The following data cover 11 crystals of four elements. Their minimum direct gaps were calculated with G0W0@r2SCAN, using VASP 6.6.1. The geometries were taken from an earlier relaxation with r2SCAN. The mean atomic mass is not a calculated result but follows from the formula. Calculations of this kind do not show whether all of these crystals can be made, and some of them exist only on paper.

| crystal | structure | mean atomic mass (u) | minimum direct gap (eV) |
|---|---|---|---|
| Na2Mg2SbP | P4mm | 41 | 1.9 |
| TaPb2BiO6 | Pmm2 | 90 | 2.0 |
| Cs2Mg2SbP | P4mm | 78 | 2.1 |
| AgHgSI | Pmma | 117 | 2.4 |
| Sc2In2N3F3 | C2 | 42 | 3.2 |
| TaNbAg2O6 | R3 | 59 | 3.5 |
| TaNbH2O6 | R3 | 37 | 4.1 |
| GaPbBO4 | Pnma | 50 | 4.8 |
| LaScAl2O6 | P-3m1 | 33 | 5.6 |
| SrGaBO4 | Pnma | 33 | 5.9 |
| CsP2H5O8 | P-1 | 20 | 8.9 |

The mean atomic masses and minimum direct gaps broadly run in opposite directions: crystals with a higher mean atomic mass mostly show a smaller minimum direct gap. AgHgSI is an exception: its mean atomic mass is higher than that of Na2Mg2SbP (117 u against 41 u), yet its minimum direct gap is larger (2.4 eV against 1.9 eV). Of the crystals listed, CsP2H5O8 has the largest minimum direct gap (8.9 eV) and Na2Mg2SbP the smallest minimum direct gap (1.9 eV).